**Calculated band gaps of crystals of space group Pa-3**

The table lists the band gaps of 9 crystals of space group Pa-3, calculated with LAK in VASP 6.6.1. These calculations start from structures that had already been relaxed with PBEsol. No calculation is needed for the mean atomic mass, which is determined by the formula.

```
crystal  mean atomic mass (u)  band gap (eV)
MoAs2                   81.93            0.0
MnS2                    39.69            0.0
RuO2                    44.36            0.0
OsS2                    84.78            0.2
FeS2                    39.99            0.8
RuS2                    55.06            0.8
CuBr                    71.72            1.0
SnO2                    50.24            1.8
TiO2                    26.62            2.0
```

Within this set, the band gap and the mean atomic mass vary largely independently of each other.